### Calculated bulk modulus, density and lattice parameter c for crystals with the wurtzite structure

Listed here are 8 crystals with the wurtzite structure, each with its bulk modulus, density and lattice parameter c as calculated in VASP 6.6.1 at the AM05 level.

| crystal | bulk modulus (GPa) | density (g/cm³) | c (Å) |
|---|---|---|---|
| MgS | 56.4 | 2.1 | 6.439 |
| AlN | 201.8 | 3.3 | 4.980 |
| SiGe | 79.9 | 3.9 | 6.436 |
| GaP | 82.9 | 4.2 | 6.318 |
| CdS | 58.8 | 4.8 | 6.742 |
| GaSb | 46.1 | 5.5 | 7.113 |
| InAs | 53.4 | 5.5 | 7.074 |
| InN | 132.5 | 6.9 | 5.718 |

The highest bulk modulus in the table belongs to AlN (201.8 GPa), and the lowest to GaSb (46.1 GPa). There is a general tendency for the lattice parameter c to be smaller in crystals whose bulk modulus is higher, with some exceptions. One exception to this is CdS, which has a higher bulk modulus than MgS (58.8 GPa against 56.4 GPa), yet its lattice parameter c of 6.742 Å is larger than the 6.439 Å of MgS.